# A comparison of minimum direct gap, electron affinity and ionisation energy in films with (11-20) faces

Calculations with RPBE in GPAW 26.7.0 provided the minimum direct gap, electron affinity and ionisation energy of 8 films with (11-20) faces, which are presented in the following table. Structural relaxation was carried out beforehand with a different method, PBEsol.

\begin{tabular}{lrrrrr}
\hline
crystal & crystal structure & film & minimum direct gap (eV) & electron affinity (eV) & ionisation energy (eV) \\
\hline
GaAlN2(11-20) & P3m1 & 6.3 Å & 2.370 & 3.348 & 5.7 \\
Zn4TeS3(11-20) & P3m1 & 7.8 Å & 2.205 & 3.252 & 5.4 \\
AlN(11-20) & P6\_3/mmc & 9.9 Å & 2.111 & 2.429 & 4.5 \\
AlAs(11-20) & wurtzite & 10.0 Å & 1.832 & 3.627 & 5.2 \\
AlGa2AsP2(11-20) & P3m1 & 9.8 Å & 1.202 & 4.221 & 5.2 \\
In2SbAs(11-20) & P3m1 & 6.7 Å & 1.144 & 4.118 & 4.9 \\
Mg2AsCl(11-20) & R3m & 8.7 Å & 1.099 & 4.191 & 5.2 \\
Sn2PbTe2Se(11-20) & P3m1 & 8.8 Å & 0.785 & 3.740 & 4.4 \\
\hline
\end{tabular}

The data suggest an inverse tendency: where the electron affinity is larger, the minimum direct gap is usually smaller. One departure from the trend concerns AlGa2AsP2(11-20) and Sn2PbTe2Se(11-20). With 4.221 eV against 3.740 eV, AlGa2AsP2(11-20) has the larger electron affinity, but its minimum direct gap (1.202 eV) is larger than that of Sn2PbTe2Se(11-20) (0.785 eV). AlGa2AsP2(11-20) shows the largest electron affinity in the set, 4.221 eV, while the smallest electron affinity, 2.429 eV, is found for AlN(11-20).